Collected below are the mean nearest-neighbour distance and density of 11 crystals of three elements, obtained from PBE calculations carried out with the unnamed plane-wave code. As for the mean atomic mass, it follows from the formula alone and is not a product of the calculations.

```
crystal          structure  mean atomic mass (u)  mean nearest-neighbour distance (Å)  density (g/cm³)
Ni2CuPb               P3m1                  97.0                                2.610             11.2
SiGeO4                P6_3                  27.5                                1.645              2.7
ScMnO3                R-3c                  29.6                                1.998              4.6
MgZnO2              Pmc2_1                  30.4                                1.988              4.1
CdHg3Te4             P-43m                 153.1                                2.873              6.9
Ni4Si3Sn                R3                  54.7                                2.370              7.0
BaZrO3    cubic perovskite                  55.3                                2.289              6.1
TaNbC                 P2/m                  95.3                                2.195             11.2
SiGe4Sn3              Fmm2                  84.3                                2.552              5.0
LaGaO3                R-3c                  51.3                                2.086              7.0
SnTeS                  R3m                  92.8                                2.848              5.4
```

Between CdHg3Te4 and Ni4Si3Sn, the density hardly differs (6.9 g/cm³ compared with 7.0 g/cm³), while the mean atomic mass differs markedly (153.1 u compared with 54.7 u). A higher density generally goes along with a higher mean atomic mass in this table. Counter to this trend, the density of LaGaO3 (7.0 g/cm³) is higher than that of SnTeS (5.4 g/cm³), and yet the mean atomic mass of LaGaO3 (51.3 u) is lower than that of SnTeS (92.8 u). In SnTeS each atom occupies more space than in LaGaO3, at 28.48 Å³ compared with 12.16 Å³. That alone explains why SnTeS is the less dense crystal, even with its heavier atoms, since density is mean atomic mass divided by volume per atom. A further exception is provided by Ni4Si3Sn and SiGe4Sn3. Although Ni4Si3Sn has the higher density (7.0 g/cm³ against 5.0 g/cm³), its mean atomic mass is lower than that of SiGe4Sn3 (54.7 u against 84.3 u). Heavier atoms would by themselves make SiGe4Sn3 denser than Ni4Si3Sn. The volume per atom, however, is 27.85 Å³ for SiGe4Sn3 and only 12.97 Å³ for Ni4Si3Sn, and because density is mass over volume per atom, the larger volume gives SiGe4Sn3 the lower density. A mean density of 4.9 g/cm³ holds for the 5 crystals that contain oxygen, and one of 7.8 g/cm³ for all other entries.

With PBE, volumes usually come out a little too large, and densities a little too low as a result.